We calculated the minimum direct gaps of 16 crystals of three elements with G0W0@PBE in VASP, and the results are listed below. All calculations start from crystal structures relaxed with PBE+D3(BJ). The mean atomic mass is fixed by the formula, so it is not a calculated result like the rest.

<table>
<tr><th>crystal</th><th>minimum direct gap (eV)</th><th>mean atomic mass (u)</th></tr>
<tr><td>SiSnS4 (P-4m2)</td><td>2.700</td><td>45.8</td></tr>
<tr><td>As2Te2Se (R3m)</td><td>0.274</td><td>96.8</td></tr>
<tr><td>SnSeS (Cc)</td><td>2.009</td><td>76.6</td></tr>
<tr><td>HgPbS2 (R3m)</td><td>1.215</td><td>118.0</td></tr>
<tr><td>MgSn3O4 (Amm2)</td><td>2.765</td><td>55.6</td></tr>
<tr><td>Mo2SeS3 (P2_1/m)</td><td>1.615</td><td>61.2</td></tr>
<tr><td>GaSBr (Pmmn)</td><td>2.422</td><td>60.6</td></tr>
<tr><td>ZrIN (Pmmn)</td><td>2.630</td><td>77.4</td></tr>
<tr><td>SiCO4 (Cmmm)</td><td>4.139</td><td>17.3</td></tr>
<tr><td>WMoS4 (Pm)</td><td>2.024</td><td>68.0</td></tr>
<tr><td>Sn3Se4S2 (R3)</td><td>1.375</td><td>81.8</td></tr>
<tr><td>SnPbI6 (R3)</td><td>1.482</td><td>135.9</td></tr>
<tr><td>ZnSnO2 (I4mm)</td><td>2.063</td><td>54.0</td></tr>
<tr><td>Mg2BrCl3 (P3m1)</td><td>7.190</td><td>39.1</td></tr>
<tr><td>GaInSe2 (P-3m1)</td><td>1.165</td><td>85.6</td></tr>
<tr><td>Ga3InTe4 (P3m1)</td><td>0.943</td><td>104.3</td></tr>
</table>

No crystal here goes above the minimum direct gap of Mg2BrCl3, which is 7.190 eV, or below that of As2Te2Se, which is 0.274 eV. A higher mean atomic mass mostly goes with a smaller minimum direct gap in this table, although the trend is not strict. Not all crystals follow this pattern. The mean atomic mass is higher for ZrIN (77.4 u) than for Mo2SeS3 (61.2 u), whereas the minimum direct gap of ZrIN (2.630 eV) is larger than that of Mo2SeS3 (1.615 eV). SnPbI6 and As2Te2Se also go against the trend: SnPbI6 has the higher mean atomic mass (135.9 u against 96.8 u), yet its minimum direct gap of 1.482 eV is larger than the 0.274 eV of As2Te2Se. The 5 crystals that contain selenium have a mean minimum direct gap of 1.288 eV. The others average 2.688 eV.